Below are 7 crystals with the half-Heusler structure with their Fermi velocity and elastic constant C11, as calculated in GPAW with PBE.

| crystal | mean Fermi velocity (×10⁵ m/s) | C11 (GPa) |
|---|---|---|
| VNiSi | 1.3 | 245 |
| PtMoSi | 2.3 | 189 |
| NbNiSi | 3.1 | 265 |
| LiScSn | 3.8 | 85 |
| LiMgSb | 5.8 | 51 |
| LiMgBi | 6.4 | 45 |
| LiMgCd | 9.1 | 27 |

LiMgCd comes out with the highest Fermi velocity, at 9.1 ×10⁵ m/s, while VNiSi has the lowest Fermi velocity, at 1.3 ×10⁵ m/s. On the whole, the Fermi velocity and the elastic constant C11 move in opposite directions: a higher Fermi velocity tends to come with a lower elastic constant C11. The trend breaks for NbNiSi and VNiSi. NbNiSi has a Fermi velocity of 3.1 ×10⁵ m/s and VNiSi one of 1.3 ×10⁵ m/s, yet the elastic constant C11 is 265 GPa for NbNiSi and 245 GPa for VNiSi, so higher for NbNiSi. Looking at the 3 crystals that contain magnesium, their Fermi velocity averages 7.1 ×10⁵ m/s. The other crystals average 2.6 ×10⁵ m/s.